### Density and volume per atom of crystals that contain magnesium from calculation

We calculated the density and volume per atom of 11 crystals that contain magnesium with PET-OMat-S as implemented in UPET, and the table that follows reports the values obtained. The mean atomic mass listed for each crystal follows from its formula alone and does not come from the calculations.

| crystal | structure | density (g/cm³) | volume per atom (Å³) | mean atomic mass (u) |
|---|---|---|---|---|
| MgZn2O3 | C2/m | 5.6 | 10.03 | 33.84 |
| Mg2Zn3CdO6 | P3m1 | 5.9 | 10.57 | 37.76 |
| MgCuO2 | Amm2 | 4.5 | 11.17 | 29.96 |
| Mg3CdO4 | Pm | 3.9 | 13.34 | 31.17 |
| MgTi2PbO6 | Pmm2 | 5.2 | 13.59 | 42.32 |
| MgMn6Ga3As3 | P-6m2 | 7.0 | 14.34 | 60.61 |
| MgCd3Co2O6 | P31m | 5.5 | 14.56 | 47.95 |
| MgSnS2 | P4/mmm | 3.9 | 21.89 | 51.78 |
| MgZnSeS | Pmm2 | 3.6 | 23.40 | 50.18 |
| MgZnTeSe | Cc | 4.3 | 28.45 | 74.06 |
| MgZnPbSe3 | P3m1 | 5.0 | 29.60 | 88.97 |

On the whole, the mean atomic mass is higher where the volume per atom is larger, even if not every pair of crystals follows this pattern. An exception to the trend appears when MgCuO2 is compared with MgZn2O3. The volume per atom of MgCuO2, 11.17 Å³, is larger than that of MgZn2O3, 10.03 Å³, and still its mean atomic mass is lower, 29.96 u against 33.84 u. Another exception is found when Mg3CdO4 is compared with Mg2Zn3CdO6. With 13.34 Å³ against 10.57 Å³, Mg3CdO4 has the larger volume per atom of the two, yet its mean atomic mass is lower, namely 31.17 u as opposed to 37.76 u for Mg2Zn3CdO6. The mean volume per atom amounts to 27.15 Å³ among the 3 crystals that contain selenium and to 13.69 Å³ among the remaining ones. Of all the crystals listed, MgZnPbSe3 shows the largest volume per atom (29.60 Å³) and MgZn2O3 the smallest (10.03 Å³).